Point defects in crystals that contain mercury, with calculated maximum shift of a host atom, defect formation energy and outward shift of the neighbours

Calculated data: maximum shift of a host atom, defect formation energy and outward shift of the neighbours of 8 point defects in crystals that contain mercury. Method: PET-OMAD-S. Program: UPET.

| crystal | crystal structure | defect | max. shift of a host atom (Å) | defect formation energy (eV) | mean outward shift of neighbours (Å) |
|---|---|---|---|---|---|
| LiHg | CsCl type | Li vacancy, cell of 31 atoms | 0.076 | 1.06 | -0.1 |
| LaHg2 | P6/mmm | Hg-on-La antisite, cell of 36 atoms | 0.096 | -0.15 | 0.0 |
| CdHgTeSe | R3m | Se-on-Te antisite, cell of 28 atoms | 0.143 | -0.25 | -0.1 |
| CdHgSnS4 | I-4 | Sn-on-Hg antisite, cell of 35 atoms | 0.183 | 0.34 | 0.2 |
| Cd3HgSe4 | P-43m | Cd vacancy, cell of 31 atoms | 0.265 | 3.02 | -0.3 |
| ZnCdHgTe3 | Imm2 | Cd vacancy, cell of 29 atoms | 0.378 | 2.01 | -0.3 |
| Cd4HgS5 | R3m | S vacancy (site 2 of 5), cell of 29 atoms | 1.224 | 1.55 | -0.1 |
| ZnHgTeS | P3m1 | Te vacancy, cell of 35 atoms | 2.876 | 1.93 | -0.5 |

The Sn-on-Hg antisite in CdHgSnS4 has the largest outward shift of the neighbours in the table, 0.2 Å. The Te vacancy in ZnHgTeS has the smallest outward shift of the neighbours, -0.5 Å. The outward shift of the neighbours mostly runs against the defect formation energy. A higher defect formation energy tends to mean a smaller outward shift of the neighbours. Compare the Sn-on-Hg antisite in CdHgSnS4 with the Se-on-Te antisite in CdHgTeSe. The Sn-on-Hg antisite in CdHgSnS4 has the higher defect formation energy (0.34 eV against -0.25 eV), but its outward shift of the neighbours is larger (0.2 Å against -0.1 Å). Split the table by whether the crystals contain tellurium. The 3 that do have a mean outward shift of the neighbours of -0.3 Å. The others average -0.1 Å. The energies listed assume neutral defects and the pure elements as the source and sink of atoms.